Aluminium vacancies in crystals that contain oxygen: outward shift of the neighbours and maximum shift of a host atom

Below are 8 aluminium vacancies in crystals that contain oxygen. We calculated their outward shift of the neighbours and maximum shift of a host atom with PET-OMat-S, using UPET 0.3.1.

<table>
<tr><th>crystal</th><th>crystal structure</th><th>defect</th><th>mean outward shift of neighbours (Å)</th><th>max. shift of a host atom (Å)</th></tr>
<tr><td>MgAlGaO4</td><td>Imma</td><td>Al vacancy, cell of 27 atoms</td><td>0.26</td><td>0.29</td></tr>
<tr><td>KAlSiO4</td><td>P6_3</td><td>Al vacancy, cell of 41 atoms</td><td>0.29</td><td>0.41</td></tr>
<tr><td>AlGaCu2O4</td><td>P-3m1</td><td>Al vacancy, cell of 31 atoms</td><td>0.17</td><td>0.17</td></tr>
<tr><td>ZnAlGaO4</td><td>Imma</td><td>Al vacancy, cell of 27 atoms</td><td>0.23</td><td>0.27</td></tr>
<tr><td>AlFe2BiO6</td><td>R3</td><td>Al vacancy, cell of 39 atoms</td><td>0.29</td><td>0.34</td></tr>
<tr><td>Al2CoO4</td><td>spinel</td><td>Al vacancy, cell of 27 atoms</td><td>0.20</td><td>0.25</td></tr>
<tr><td>LaAlO3</td><td>I4/mcm</td><td>Al vacancy, cell of 39 atoms</td><td>0.12</td><td>0.16</td></tr>
<tr><td>ScZnAlO4</td><td>R3m</td><td>Al vacancy, cell of 27 atoms</td><td>0.27</td><td>0.86</td></tr>
</table>

As a rule, a larger outward shift of the neighbours comes with a larger maximum shift of a host atom. There may be exceptions. Take the Al vacancy in AlFe2BiO6 and the Al vacancy in ScZnAlO4. The outward shift of the neighbours of the Al vacancy in AlFe2BiO6 is larger (0.29 Å vs. 0.27 Å), but its maximum shift of a host atom is smaller (0.34 Å vs. 0.86 Å). This goes against the trend.